# Crystals that contain selenium: band gaps

For 8 crystals that contain selenium, the band gaps were calculated with RPBE+D3 using GPAW 26.7.0, and the results are collected in the following table. The crystal structures were relaxed beforehand with a different method, PBEsol. Unlike the other columns, the mean atomic mass is not calculated but is fixed by the chemical formula.

```
crystal              mean atomic mass (u)  band gap (eV)
InAuSe2 (P3m1)                     117.43           0.00
AlAuSe2 (P3m1)                      95.47           0.00
Mg2Cd4Te3Se3 (P3m1)                 93.16           0.76
Ba3SeO2 (I4/mmm)                    87.16           1.80
InAg7Se4 (C2/m)                     98.82           0.00
SeICl (R-3)                         80.44           1.07
Hg4TeSe3 (P-43m)                   145.86           0.00
MgSe (wurtzite)                     51.64           2.73
```

A higher mean atomic mass usually goes together with a smaller band gap in this table. Not every pair follows this rule. With 87.16 u against 80.44 u, Ba3SeO2 has a higher mean atomic mass than SeICl, but its band gap is larger: 1.80 eV compared with 1.07 eV.